The following table covers 15 crystals of space group Pmm2 that contain tellurium. Their band gaps are not measured values but results of PBE calculations that I carried out with GPAW. All structures had first been relaxed using PBEsol. The mean atomic mass follows directly from the formula and does not depend on the calculations.

```
crystal     band gap (eV)  mean atomic mass (u)
BaNiTeS             0.000                    89
ScGaTe2H2           0.000                    62
Zn4TeSeS2           1.224                    67
Hg3SnTeS3           0.000                   118
ZnCdTeSe            0.645                    96
MgZnHg2Te4          0.384                   125
Zn4TeSe2S           1.137                    72
Cd4TeSe2S           0.523                    96
CsRbAu2Te2          1.367                   145
CdHgTeSe            0.000                   130
LaGaTe2H2           0.000                    78
CdPbTeS             0.000                   120
GePbTeS             0.000                   110
Zn2BeHgTe4          1.023                   106
BeCdTeSe            1.091                    82
```

The mean atomic mass does not follow the band gap in any evident way here. The 5 crystals that contain zinc have a mean band gap of 0.883 eV, and the others one of 0.298 eV.

PBE usually gives band gaps that are smaller than measured. Not all of these crystals are necessarily possible to make, and calculations of this kind do not settle the question. Some exist only on paper.